**Calculated densities of states near the Fermi level, crystals of three elements**

The following table holds densities of states near the Fermi level of 10 crystals of three elements, as computed with PBE+D3 in Quantum ESPRESSO 7.5. The structures come from an earlier relaxation with PBEsol, a different method from the one used here. The column of mean atomic mass comes from the chemical formula alone.

| crystal | structure | DOS within 0.2 eV of the Fermi level (states/eV per atom) | mean atomic mass (u) |
|---|---|---|---|
| SiPbBi2 | R3m | 0.416 | 163 |
| SiPbSb2 | R3m | 0.410 | 120 |
| CdCuS2 | C2/m | 0.347 | 60 |
| BaAl2In2 | Imm2 | 0.267 | 84 |
| Cu3Au3Sn2 | Pmm2 | 0.262 | 127 |
| ZnAgAs | half-Heusler | 0.126 | 83 |
| ZnCuAs | half-Heusler | 0.115 | 68 |
| Ga2BiAs | R3m | 0.108 | 106 |
| Si4GeC3 | Amm2 | 0.105 | 28 |
| InH2F | P4/mmm | 0.067 | 34 |

The table shows the density of states near the Fermi level mostly following the mean atomic mass: higher mean atomic mass, higher density of states near the Fermi level. Not every pair follows the pattern. For Ga2BiAs and CdCuS2, the mean atomic masses are 106 u and 60 u, so Ga2BiAs has the higher mean atomic mass, yet the densities of states near the Fermi level are 0.108 states/eV per atom and 0.347 states/eV per atom, and the density of states near the Fermi level of Ga2BiAs is the lower one. A close match in mean atomic mass (84 u for BaAl2In2, 83 u for ZnAgAs) goes with a clear difference in density of states near the Fermi level (0.267 states/eV per atom against 0.126 states/eV per atom).